Computed formation energy and maximum zone-centre phonon frequency without LO shift for crystals of space group C2/m that contain sulfur

This report covers 10 crystals of space group C2/m that contain sulfur. Their formation energy and maximum zone-centre phonon frequency without LO shift were obtained from PBE calculations carried out in the unnamed code and are given in the following table.

| crystal | formation energy (eV/atom) | max. phonon at Γ, no LO shift (cm⁻¹) |
|---|---|---|
| Ca4NbAsS8 | -1.28 | 347.44 |
| Ca4NbBiS8 | -1.28 | 359.84 |
| Ca4NbPS8 | -1.26 | 387.41 |
| Ba2PbBiS6 | -0.85 | 255.30 |
| NaLi2Bi3S6 | -0.75 | 252.27 |
| Nb2S5 | -0.66 | 467.29 |
| Na2AgBi3S6 | -0.58 | 254.18 |
| Pb5Se3S2 | -0.56 | 189.97 |
| Pb7SeS6 | -0.56 | 217.08 |
| Pb6Te2SeS3 | -0.49 | 177.67 |

In general, the higher the formation energy, the lower the maximum zone-centre phonon frequency without LO shift, with some exceptions. One departure from the trend concerns Nb2S5 and Ca4NbAsS8. With a formation energy of -0.66 eV/atom, Nb2S5 lies above Ca4NbAsS8 at -1.28 eV/atom, but its maximum zone-centre phonon frequency without LO shift, 467.29 cm⁻¹, is higher than that of Ca4NbAsS8, 347.44 cm⁻¹. It remains outside the scope of such calculations to show whether all these crystals can be made, and some are known only on paper.